### Computed maximum gap near the Fermi level and maximum atomic spin moment for point defects in crystals that contain sulfur

Here are the calculated maximum gap near the Fermi level and maximum atomic spin moment of 7 point defects in crystals that contain sulfur. Method: PBE, run in GPAW 26.7.0 with local orbitals.

```
crystal	crystal structure	defect	max. gap near the Fermi level (eV)	max. spin moment of an atom (μB)
BaPbS2O8	Pmc2_1	S vacancy (site 2 of 2), cell of 23 atoms	1.9	0.598
CdSbS2Cl	Pnma	25% Se	1.2	0.338
W2MoSe3S3	–	11.1% I, sheet	1.0	0.578
MgZnSeS	P3m1	8.33% Fe	0.6	3.171
Mg2SnS4	Pnma	Au-doped, cell of 28 atoms	0.5	0.287
GaInS3	Cm	25% Cd	0.3	0.296
HfSnS4	Imma	P-doped, cell of 24 atoms	0.2	0.261
```

Where the maximum atomic spin moment is larger, the maximum gap near the Fermi level is usually larger too. MgZnSeS with 8.33% Fe is an exception. Its maximum atomic spin moment is larger than that of CdSbS2Cl with 25% Se (3.171 μB against 0.338 μB), but its maximum gap near the Fermi level is smaller (0.6 eV against 1.2 eV). The largest maximum gap near the Fermi level is found for the S vacancy in BaPbS2O8 (1.9 eV), the smallest maximum gap near the Fermi level for P-doped HfSnS4 (0.2 eV).